The table below lists the density, mean nearest-neighbour distance and formation energy of 10 crystals that contain nickel, and every value in it was calculated with PBEsol in VASP 6.6.1.

| crystal | structure | density (g/cm³) | mean nearest-neighbour distance (Å) | formation energy (eV/atom) |
|---|---|---|---|---|
| Mn2Ni3Au3 | P-4m2 | 13.42 | 2.6276 | −0.0401 |
| GaNi9Ge2 | P-3m1 | 9.38 | 2.4877 | −0.3405 |
| In3CoNi2 | Cmmm | 8.62 | 2.5724 | −0.1307 |
| Zn2Ni2SbAs | P4mm | 8.43 | 2.5359 | −0.1410 |
| Al4Ni4CuIr | Cm | 8.29 | 2.4489 | −0.5932 |
| In5Ni3Sn3Sb | Amm2 | 7.77 | 2.6602 | −0.1090 |
| Al2Ni7Ge2 | P-6m2 | 7.71 | 2.3485 | −0.4086 |
| Ni5Pd2PtSi8 | Pm | 7.43 | 2.3148 | −0.5958 |
| Ni7RuSi8 | Cm | 6.33 | 2.2889 | −0.5933 |
| MnNiAs2O6 | R3m | 5.06 | 1.8715 | −1.1987 |

Reading down the column, we find that the formation energy is highest for Mn2Ni3Au3, at −0.0401 eV/atom, and lowest for MnNiAs2O6, at −1.1987 eV/atom. The formation energy and the mean nearest-neighbour distance generally go up together here: where the formation energy is higher, the mean nearest-neighbour distance is usually larger too. We should not expect the rule to hold for every pair. For Mn2Ni3Au3 and In5Ni3Sn3Sb, the formation energy values are −0.0401 eV/atom and −0.1090 eV/atom, so Mn2Ni3Au3 has the higher one, but the mean nearest-neighbour distance values are 2.6276 Å and 2.6602 Å, and the mean nearest-neighbour distance of Mn2Ni3Au3 is smaller.